Here we collect 14 films that contain ruthenium together with their work function and density of states near the Fermi level. Every value was calculated with WC, using SIESTA. Before these calculations, the structures were relaxed with a different method, PBEsol.

| crystal | crystal structure | film | work function (eV) | DOS within 0.2 eV of the Fermi level (states/eV per atom) |
|---|---|---|---|---|
| LaMnRuSi2(100) | I-4m2 | 4.1 Å | 3.328 | 0.88 |
| Hf2NiRu(110) | P4/mmm | 6.7 Å | 3.828 | 0.67 |
| Ti7Ru14Si5Pb2(110) | – | 15 Å, Pb at the surface | 3.939 | 0.47 |
| TiNbAl2Ru4(10-10) | R-3m | 5.0 Å | 4.006 | 0.75 |
| Ti7Ru14Si5Sn2(110) | – | 15 Å, Sn at the surface | 4.105 | 0.40 |
| Ti7Ru14Si5Ge2(110) | – | 15 Å, Ge at the surface | 4.150 | 0.31 |
| TiRu2Si(110) | – | 15 Å, Si at the surface | 4.213 | 0.30 |
| V2FeRu(110) | P4/mmm | 4.1 Å | 4.351 | 0.87 |
| Ta2RuW(110) | P4/mmm | 9.0 Å | 4.468 | 0.85 |
| Ru2AsP(010) | Pmn2_1 | 11.2 Å | 4.573 | 0.81 |
| Ti2Ru2SeO7(010) | – | 13 Å, Se at the surface | 4.910 | 0.61 |
| Ru2N(11-20) | R-3m | 4.1 Å | 5.030 | 1.08 |
| Ti2Ru2SO7(010) | – | 13 Å, S at the surface | 5.038 | 0.57 |
| TiRuO4(100) | Cmmm | 6.4 Å | 5.723 | 0.69 |

The density of states near the Fermi level ranges from 0.30 states/eV per atom for TiRu2Si(110) up to 1.08 states/eV per atom for Ru2N(11-20). Knowing the density of states near the Fermi level of a crystal in this table tells us little about its work function.

The 8 crystals that contain titanium have a mean density of states near the Fermi level of 0.51 states/eV per atom, the others one of 0.86 states/eV per atom. LaMnRuSi2(100) and V2FeRu(110) have nearly the same density of states near the Fermi level, 0.88 states/eV per atom and 0.87 states/eV per atom, but clearly different work functions: 3.328 eV and 4.351 eV.